Calculated maximum atomic spin moment and change in volume per atom of point defects in crystals that contain molybdenum

The table below gives the maximum atomic spin moment and change in volume per atom of 8 point defects in crystals that contain molybdenum. All values come from r2SCAN+rVV10 calculations carried out in the unnamed code.

| crystal | crystal structure | defect | max. spin moment of an atom (μB) | change in volume (%) |
|---|---|---|---|---|
| MoO3 | Pnma | 12.5% Li | 0.7 | 7.5 |
| MoTe2 | P6_3/mmc | La-doped, cell of 24 atoms | 0.6 | 5.3 |
| Mo4Te4Se3S | P3m1 | Ta-doped, cell of 48 atoms | 0.2 | 0.5 |
| VReMo2Te8 | Pmm2 | 6.25% Br | 1.3 | 0.3 |
| NbMoN2 | P-6m2 | Mn-doped, cell of 36 atoms | 3.9 | 0.0 |
| MoS2 | P6_3/mmc | Co-doped, cell of 24 atoms | 1.8 | −0.1 |
| WMoSe4 | P-6m2 | Fe-doped, cell of 24 atoms | 2.6 | −0.1 |
| PtMo3 | Pm-3n | Co-doped, cell of 32 atoms | 1.8 | −0.7 |

- For the change in volume per atom, MoO3 with 12.5% Li marks the upper end of the table at 7.5 %, and Co-doped PtMo3 marks the lower end at −0.7 %.
- The table shows a general tendency for the maximum atomic spin moment to drop as the change in volume per atom grows.
- Compare Mn-doped NbMoN2 with Co-doped PtMo3. The change in volume per atom of Mn-doped NbMoN2 is larger (0.0 % against −0.7 %), while its maximum atomic spin moment is larger (3.9 μB against 1.8 μB).